Calculated minimum direct gaps of crystals of three elements

With MS2 in GPAW, the minimum direct gaps were calculated for 12 crystals of three elements. The table collects the results. Before these calculations, the crystal structures had been relaxed with PBE. Unlike the other columns, the mean atomic mass was not calculated but taken from the formula.

| crystal | minimum direct gap (eV) | mean atomic mass (u) |
|---|---|---|
| SrMgI4 (R-3m) | 2.58 | 103 |
| Zn2As3I (C2/c) | 1.47 | 80 |
| Ga4SbAs3 (P-43m) | 0.16 | 78 |
| Y2MgSe4 (P-6m2) | 1.92 | 74 |
| Na2ZnTe2 (P2_1/c) | 2.06 | 73 |
| Al3Sb2As (Imm2) | 1.52 | 67 |
| Y4AlN5 (C2/m) | 1.32 | 45 |
| SrMgCl4 (R-3m) | 4.89 | 42 |
| Al2AsP (R3m) | 2.63 | 40 |
| LiInO2 (R-3m) | 2.57 | 38 |
| Li4IN (R-3m) | 2.09 | 28 |
| ScAlN2 (P4/mmm) | 1.13 | 25 |

Of all entries, SrMgCl4 has the largest minimum direct gap (4.89 eV) and Ga4SbAs3 the smallest (0.16 eV). Sorting the entries by mean atomic mass does not put them in any recognisable order of minimum direct gap. For the crystals that contain magnesium, 3 in number, the mean minimum direct gap is 3.13 eV. The rest come to 1.66 eV.